**Elastic constant C44, Poisson's ratio and transverse speed of sound for crystals that contain lead**

Below are elastic constant C44, Poisson's ratio and transverse speed of sound of 10 crystals that contain lead, all computed with PBEsol in GPAW 26.7.0.

```json
[
  {"crystal": "Pb2SbF (P4/mmm)", "C44 (GPa)": 24.92, "Poisson's ratio": 0.3085, "transverse speed of sound (km/s)": 1.566},
  {"crystal": "Pt3Pb (Cu3Au type)", "C44 (GPa)": 64.68, "Poisson's ratio": 0.3825, "transverse speed of sound (km/s)": 1.626},
  {"crystal": "Cs2CdPbH6 (Fm-3m)", "C44 (GPa)": 22.96, "Poisson's ratio": 0.2343, "transverse speed of sound (km/s)": 1.879},
  {"crystal": "Pb3Se2S (P-3m1)", "C44 (GPa)": 49.47, "Poisson's ratio": 0.2652, "transverse speed of sound (km/s)": 1.950},
  {"crystal": "SnPb2SeS2 (I4/mmm)", "C44 (GPa)": 16.80, "Poisson's ratio": 0.2760, "transverse speed of sound (km/s)": 2.051},
  {"crystal": "Ga2CdPbAs4 (I-42m)", "C44 (GPa)": 36.69, "Poisson's ratio": 0.2956, "transverse speed of sound (km/s)": 2.145},
  {"crystal": "Sr3PbO (Pm-3m)", "C44 (GPa)": 40.17, "Poisson's ratio": 0.1834, "transverse speed of sound (km/s)": 2.493},
  {"crystal": "MgPbS2 (P4/mmm)", "C44 (GPa)": 25.45, "Poisson's ratio": 0.2583, "transverse speed of sound (km/s)": 2.599},
  {"crystal": "Sc3PbB (Pm-3m)", "C44 (GPa)": 62.27, "Poisson's ratio": 0.1742, "transverse speed of sound (km/s)": 3.466},
  {"crystal": "Sc3PbC (Pm-3m)", "C44 (GPa)": 77.19, "Poisson's ratio": 0.1863, "transverse speed of sound (km/s)": 3.611}
]
```

As Poisson's ratio rises, transverse speed of sound mostly falls. Ga2CdPbAs4 and Cs2CdPbH6 break the pattern. The Poisson's ratio of Ga2CdPbAs4 is higher (0.2956 against 0.2343), but its transverse speed of sound is higher (2.145 km/s against 1.879 km/s). For Sr3PbO and Sc3PbC, Poisson's ratio is nearly equal (0.1834 against 0.1863), while transverse speed of sound differs clearly (2.493 km/s against 3.611 km/s).